For 9 crystals of three elements we calculated the shear modulus and elastic constant C13 with MACE-MPA-0 in MACE, and the results are gathered in the table below. The mean atomic mass in the table was not calculated but simply worked out from each formula.

| crystal | shear modulus (GPa) | C13 (GPa) | mean atomic mass (u) |
|---|---|---|---|
| Sc2AlN3 (I4/mmm) | 141.14 | 144.5 | 26 |
| TaCoRu2 (P4/mmm) | 113.42 | 234.4 | 111 |
| Ta5SiC6 (P31m) | 63.10 | 132.7 | 84 |
| CrFeP2 (P-3m1) | 60.73 | 156.5 | 42 |
| Fe5Co2Ni3 (P4/mmm) | 57.92 | 134.7 | 57 |
| NbCrN2 (P3m1) | 57.65 | 129.8 | 43 |
| Ga2InC2 (I4/mmm) | 38.08 | 76.0 | 56 |
| GaIn2As3 (P3m1) | 22.13 | 31.0 | 87 |
| Mg4Ta2S9 (P-3c1) | 15.99 | 41.7 | 50 |

Of all the crystals in the table, TaCoRu2 has the highest elastic constant C13 at 234.4 GPa, while GaIn2As3 has the lowest at 31.0 GPa. Sorting the table by elastic constant C13 shows the shear modulus mostly rising with it, so crystals with a higher elastic constant C13 usually have a higher shear modulus. The tendency does not hold for TaCoRu2 and Sc2AlN3. Although the elastic constant C13 of TaCoRu2 is higher (234.4 GPa against 144.5 GPa), its shear modulus is lower than that of Sc2AlN3 (113.42 GPa against 141.14 GPa).